### Films that contain nickel and their density of states near the Fermi level and work function

The following table gathers calculated density of states near the Fermi level and work function for 9 films that contain nickel. The calculations were performed in VASP 6.6.1 at the PBE level. All structures had been relaxed beforehand at the PBEsol level.

| crystal | crystal structure | film | DOS within 0.2 eV of the Fermi level (states/eV per atom) | work function (eV) |
|---|---|---|---|---|
| ZrNi(001) | Cmcm | 10.1 Å | 0.850 | 3.87 |
| HfNiGe2(100) | Pmn2_1 | 7.8 Å | 0.536 | 4.16 |
| In3Ni2(10-10) | P-3m1 | 11.3 Å | 0.495 | 4.38 |
| NiSi2(111) | fluorite | 12.4 Å | 0.309 | 4.57 |
| NiAu2(110) | – | 9 Å, Ni at the surface | 1.202 | 4.66 |
| NiPdGe(100) | Pmn2_1 | 7.8 Å | 0.614 | 4.74 |
| Al2NiRu(110) | P4/mmm | 6.3 Å | 0.489 | 4.76 |
| NiCu(10-10) | R-3m | 5.7 Å | 1.339 | 4.79 |
| NiRuSi2(110) | P4/mmm | 4.1 Å | 0.449 | 4.94 |

The density of states near the Fermi level is highest for NiCu(10-10), with 1.339 states/eV per atom, and lowest for NiSi2(111), with 0.309 states/eV per atom. One looks in vain here for a systematic link between the work function and the density of states near the Fermi level. A similar work function does not guarantee a similar density of states near the Fermi level: Al2NiRu(110) (4.76 eV) and NiCu(10-10) (4.79 eV) have densities of states near the Fermi level of 0.489 states/eV per atom and 1.339 states/eV per atom respectively.